Selected crystals of space group P6_3/mmc that contain nitrogen: calculated density of states near the Fermi level, formation energy and lattice parameter a

For each of 13 crystals of space group P6_3/mmc that contain nitrogen, the table gives the density of states near the Fermi level, formation energy and lattice parameter a as calculated with r2SCAN in the unnamed code.

| crystal | DOS within 0.2 eV of the Fermi level (states/eV per atom) | formation energy (eV/atom) | a (Å) |
|---|---|---|---|
| NbMoN2 | 0.274 | −0.8886 | 2.901 |
| Nb2AlN | 0.264 | −0.8293 | 2.986 |
| Mo2AlN | 0.652 | −0.2774 | 2.831 |
| MoN | 0.354 | −0.5010 | 2.845 |
| TiN | 0.472 | −1.8391 | 3.491 |
| AlW2N | 0.423 | −0.0641 | 2.816 |
| MgSc2N | 0.931 | −1.0780 | 3.231 |
| Hf2AlN | 0.332 | −1.1715 | 3.180 |
| WN | 0.285 | −0.2766 | 2.838 |
| Ti2InN | 0.542 | −1.2174 | 3.071 |
| Zr2AlN | 0.367 | −1.2114 | 3.245 |
| V2InN | 0.745 | −0.6977 | 3.012 |
| ScTaN2 | 0.019 | −1.8748 | 3.058 |

Crystals with a higher formation energy tend to have a smaller lattice parameter a. An exception is MgSc2N: its formation energy is higher than that of ScTaN2 (−1.0780 eV/atom against −1.8748 eV/atom), yet its lattice parameter a is larger (3.231 Å against 3.058 Å). Extremes of formation energy: maximum −0.0641 eV/atom (AlW2N), minimum −1.8748 eV/atom (ScTaN2).